## Sheets that contain tin: layer spacing and mean nearest-neighbour distance

This table holds calculated layer spacing and mean nearest-neighbour distance for 12 sheets that contain tin. The method was r2SCAN+D3(BJ), run in GPAW.

```
crystal	form	layer spacing (Å)	mean nearest-neighbour distance (Å)
SnF4	3 layers	3.87	1.9400
MgSn3O4	2 layers	4.62	2.0686
PtSnSe2S2	3 layers	5.78	2.4660
TaSnS4	2 layers	5.81	2.4812
SnS2	4 layers	5.96	2.5678
SnSeS	parallel, S over S	6.11	2.6252
GeSnSe3S	2 layers	6.11	2.5390
ZrSnSe2S2	2 layers	6.12	2.5927
SnTeS	3 layers	6.30	2.7243
CdSnS2	3 layers	7.71	2.5372
HgSnSe2	2 layers	7.97	2.6764
ZnSnTe2	parallel, Te over a hollow	8.43	2.6996
```

Crystals with a larger mean nearest-neighbour distance tend to have a larger layer spacing as well. The rule is not strict. Compare SnSeS and CdSnS2. SnSeS has the larger mean nearest-neighbour distance, 2.6252 Å against 2.5372 Å. But its layer spacing, 6.11 Å, is smaller than the 7.71 Å of CdSnS2. The layer spacing ranges from 3.87 Å for SnF4 to 8.43 Å for ZnSnTe2.